# Calculated densities of states near the Fermi level of crystals that contain zinc

The densities of states near the Fermi level given here for 15 crystals that contain zinc are calculated values, obtained with PBE in GPAW 26.7.0. No calculation is involved in the mean atomic mass, which is given by the formula of each crystal.

| crystal | structure | DOS within 0.2 eV of the Fermi level (states/eV per atom) | mean atomic mass (u) |
|---|---|---|---|
| MnZnTe2 | P-3m1 | 0.433 | 94 |
| Nb4ZnPbC2 | P-6m2 | 0.498 | 84 |
| Nb3ZnNi | I4mm | 0.701 | 81 |
| Zn4Te2SeS | P4/mmm | 0.324 | 78 |
| CaZnCd | Ima2 | 0.569 | 73 |
| Mn2ZnAg | P4/mmm | 0.870 | 71 |
| Ca2ZnSn | Amm2 | 0.604 | 66 |
| ZnCu4 | P-6m2 | 0.303 | 64 |
| Mn3Zn2Ga | P4/mmm | 0.664 | 61 |
| ZnCdSn2O4 | P4/mmm | 0.172 | 60 |
| Mn6ZnGe | P4/mmm | 1.216 | 58 |
| Mn3ZnC | Pm-3m | 0.621 | 48 |
| ZnAl | R-3m | 0.313 | 46 |
| ZnBe4Ag | F-43m | 0.150 | 35 |
| Li3Zn | Fm-3m | 0.463 | 22 |

No clear relation between the mean atomic mass and the density of states near the Fermi level is apparent in this table. Mn3Zn2Ga and ZnCdSn2O4 have nearly the same mean atomic mass (61 u and 60 u), but clearly different values of density of states near the Fermi level (0.664 states/eV per atom and 0.172 states/eV per atom).